**Calculated density, formation energy and volume per atom for crystals that contain hafnium**

Below are 16 crystals that contain hafnium. For each one, the table gives density, formation energy and volume per atom. The values come from MACE-MPA-0 calculations in MACE.

<table>
<tr><th>crystal</th><th>structure</th><th>density (g/cm³)</th><th>formation energy (eV/atom)</th><th>volume per atom (Å³)</th></tr>
<tr><td>HfV4N5</td><td>Immm</td><td>8.02</td><td>−1.176</td><td>9.4</td></tr>
<tr><td>Hf3TiO8</td><td>Pm-3m</td><td>9.34</td><td>−3.459</td><td>10.5</td></tr>
<tr><td>Hf2TiNbN4</td><td>Pmmm</td><td>10.41</td><td>−1.589</td><td>11.0</td></tr>
<tr><td>Zr2HfNbO8</td><td>R-3m</td><td>7.28</td><td>−3.259</td><td>11.1</td></tr>
<tr><td>HfTiCN</td><td>P-6m2</td><td>9.40</td><td>−1.238</td><td>11.1</td></tr>
<tr><td>ZrHf3O8</td><td>Amm2</td><td>9.16</td><td>−3.637</td><td>11.4</td></tr>
<tr><td>Zr2Hf2TiN5</td><td>R-3m</td><td>9.48</td><td>−1.770</td><td>11.5</td></tr>
<tr><td>Sc2HfPbO6</td><td>Pmn2_1</td><td>7.45</td><td>−3.129</td><td>12.7</td></tr>
<tr><td>HfTiGe2O6</td><td>P4/mmm</td><td>6.00</td><td>−2.187</td><td>12.9</td></tr>
<tr><td>HfAlCo2</td><td>P4/mmm</td><td>9.87</td><td>−0.512</td><td>13.6</td></tr>
<tr><td>Ba2SrHf2TiO9</td><td>Cmmm</td><td>7.19</td><td>−3.426</td><td>14.0</td></tr>
<tr><td>Hf3N2O3</td><td>Cmc2_1</td><td>8.94</td><td>−2.812</td><td>14.2</td></tr>
<tr><td>BaSrHfNbO6</td><td>F-43m</td><td>6.88</td><td>−3.187</td><td>14.3</td></tr>
<tr><td>Hf4Ru2BN</td><td>P-3m1</td><td>12.68</td><td>−0.670</td><td>15.4</td></tr>
<tr><td>HfTaAlC</td><td>P-6m2</td><td>10.71</td><td>−0.638</td><td>15.4</td></tr>
<tr><td>HfAs</td><td>P6_3/mmc</td><td>10.53</td><td>−0.987</td><td>20.0</td></tr>
</table>

There is a tendency here. A higher formation energy mostly means a higher density. Compare HfTiGe2O6 with ZrHf3O8. HfTiGe2O6 has the higher formation energy: −2.187 eV/atom against −3.637 eV/atom. Its density is lower, though: 6.00 g/cm³ against 9.16 g/cm³.